Calculated change in volume per atom and distance to the site's neighbours of gallium-doped crystals

Below are calculated values of change in volume per atom and distance to the site's neighbours for 12 gallium-doped crystals. All calculations used PBEsol in the unnamed code.

| crystal | crystal structure | defect | change in volume (%) | mean distance to neighbours (Å) |
|---|---|---|---|---|
| Mg2Ge | antifluorite | Ga-doped, cell of 48 atoms | -0.372 | 2.7015 |
| CdS | wurtzite | Ga-doped, cell of 36 atoms | -0.283 | 2.3755 |
| InCuSe2 | I-42d | Ga-doped, cell of 32 atoms | 2.670 | 2.5036 |
| Zn6Te3SeS2 | P31m | Ga-doped, cell of 36 atoms | 1.113 | 2.5987 |
| FeCu2SnS4 | Fmm2 | Ga-doped, cell of 32 atoms | -1.578 | 2.3112 |
| Si9Ge | Cm | Ga-doped, cell of 30 atoms | 0.389 | 2.3857 |
| Ru | hcp | Ga-doped, cell of 36 atoms | 0.217 | 2.6948 |
| Al2Ru | Fddd | Ga-doped, cell of 48 atoms | 0.007 | 2.6440 |
| SrSi2 | P4_332 | Ga-doped, cell of 24 atoms | 0.367 | 2.4302 |
| MnCo2Sn | Heusler | Ga-doped, cell of 32 atoms | -1.586 | 2.4743 |
| MgGeN2 | Pna2_1 | Ga-doped, cell of 32 atoms | 0.549 | 1.9333 |
| ZnS | R3m | Ga-doped, cell of 40 atoms | 1.176 | 2.4166 |

The distance to the site's neighbours ranges from 1.9333 Å for Ga-doped MgGeN2 to 2.7015 Å for Ga-doped Mg2Ge. In this table, the change in volume per atom and the distance to the site's neighbours show no clear relation.